Each row of the table is one of 13 crystals that contain arsenic, and the columns give the band gap, mean nearest-neighbour distance and density. These values were obtained by calculation with r2SCAN+rVV10 in VASP.

```
crystal     structure  band gap (eV)  mean nearest-neighbour distance (Å)  density (g/cm³)
Al3SbAsP         P3m1            0.7                                 2.45             3.56
BAs              Fmm2            0.3                                 1.94             3.75
Ca3BiAs         Pm-3m            0.4                                 2.97             4.06
As2O3           Fd-3m            4.5                                 1.81             4.09
AlBAsN            R3m            0.0                                 1.88             4.13
CaZnGeAs2       P-6m2            0.0                                 2.60             4.38
NaAsSe2          R-3m            1.0                                 2.78             4.68
AlBSbAs          Pmm2            0.0                                 2.29             4.70
In4AsP3         P-43m            0.8                                 2.56             4.98
InAgAsCl         P3m1            0.7                                 2.55             5.01
As2Se3           C2/m            0.8                                 2.49             5.33
Ga3In2As4N        R3m            0.0                                 2.36             5.57
MoAs           I4_1md            0.0                                 2.55             8.80
```

Plotting mean nearest-neighbour distance against density for these crystals would give no clear trend. Start by finding the ends of the range. Ca3BiAs has the largest mean nearest-neighbour distance in the table, 2.97 Å, and As2O3 has the smallest mean nearest-neighbour distance, 1.81 Å.